### Crystals that contain molybdenum: Fermi velocity and density of states near the Fermi level

The rows hold 10 crystals that contain molybdenum. Their Fermi velocity and density of states near the Fermi level are calculated values, obtained with MS2 in VASP. PBE was used for the relaxation that preceded these calculations. Mean atomic mass comes from the formula alone, not from the calculations.

| crystal | mean Fermi velocity (×10⁵ m/s) | DOS within 0.2 eV of the Fermi level (states/eV per atom) | mean atomic mass (u) |
|---|---|---|---|
| WMo (R-3m) | 6.8 | 0.8 | 140 |
| CrMoC (P3m1) | 4.3 | 0.6 | 53 |
| ZrMoN2 (R-3m) | 4.7 | 0.5 | 54 |
| RuMo (P4/mmm) | 6.0 | 1.1 | 99 |
| HfMoC (P3m1) | 2.1 | 0.6 | 95 |
| W2Mo (Fmmm) | 7.3 | 0.5 | 155 |
| WMo (P2_1/m) | 7.5 | 0.5 | 140 |
| WMoN2 (P-6m2) | 6.3 | 0.5 | 77 |
| TiMoC (P3m1) | 2.0 | 0.5 | 52 |
| NbMoN2 (P-6m2) | 4.7 | 0.5 | 54 |

The Fermi velocity of WMo (P2_1/m) is the highest here, at 7.5 ×10⁵ m/s. That of TiMoC is the lowest, at 2.0 ×10⁵ m/s. Crystals with a higher Fermi velocity tend to have a higher mean atomic mass. Exceptions exist. Take ZrMoN2: its Fermi velocity, 4.7 ×10⁵ m/s, is higher than that of HfMoC, 2.1 ×10⁵ m/s. Yet its mean atomic mass, 54 u, is lower than that of HfMoC, 95 u.